The table lists elastic constant C44, basal-plane product of resistivity and mean free path and shear modulus for 13 crystals of space group P-3m1 that contain aluminium. All values were calculated with PBEsol in VASP 6.6.1.

| crystal | C44 (GPa) | basal-plane product of resistivity and mean free path (×10⁻¹⁶ Ω m²) | shear modulus (GPa) |
|---|---|---|---|
| Al3Ni2 | 95.2 | 11.53 | 92 |
| TiAl | 73.4 | 8.38 | 63 |
| Al2Cu | 81.4 | 8.96 | 57 |
| AlCu2Ag | 46.1 | 8.70 | 44 |
| AlGa2Co2 | 63.2 | 7.70 | 76 |
| SrAl2Si2 | 35.1 | 47.58 | 39 |
| Al3Pd2 | 71.1 | 12.43 | 72 |
| Y3Mg2Al | 27.1 | 16.68 | 31 |
| NbAl2Ru3 | 111.0 | 14.78 | 116 |
| Ti3Al2Mo | 66.9 | 38.39 | 70 |
| Al3Cu2 | 49.8 | 12.53 | 50 |
| AlCo2Ge2 | 61.2 | 13.66 | 73 |
| Al3Ni2Rh | 46.9 | 8.32 | 56 |

Basal-plane product of resistivity and mean free path does not follow shear modulus in any clear way here.